## Results for crystals of space group P4/mmm: minimum direct gaps

Using GPAW and HSE06@PBE, we obtained the minimum direct gaps of 7 crystals of space group P4/mmm, listed in the table that follows. The crystal structures had been relaxed with r2SCAN+D3(BJ) before these calculations. We include the mean atomic mass for reference. It is obtained from the formula, not computed.

| crystal | mean atomic mass (u) | minimum direct gap (eV) |
|---|---|---|
| Li2MgCdF6 | 26 | 7.123 |
| Li2MgHgF6 | 35 | 5.635 |
| K2CdCl2F2 | 43 | 5.521 |
| K2CdBr2F2 | 55 | 4.691 |
| K2SrH2Br2 | 47 | 4.037 |
| K2CdI2F2 | 69 | 3.730 |
| Na4SrTe2F2 | 53 | 1.577 |

Looking at the minimum direct gap, the largest value belongs to Li2MgCdF6 (7.123 eV) and the smallest to Na4SrTe2F2 (1.577 eV). Crystals with a larger minimum direct gap tend to have a lower mean atomic mass, though not necessarily without exceptions. K2CdBr2F2 and K2SrH2Br2 run against this pattern. K2CdBr2F2 has the larger minimum direct gap (4.691 eV vs. 4.037 eV), and still its mean atomic mass, 55 u, is higher than the 47 u found for K2SrH2Br2. Of the crystals listed, 4 contain cadmium. Their minimum direct gap averages 5.266 eV, against 3.750 eV for the remaining ones. The minimum direct gap drops steadily along K2CdCl2F2 5.521 eV, K2CdBr2F2 4.691 eV, K2CdI2F2 3.730 eV, as one element is replaced by the next one down its group.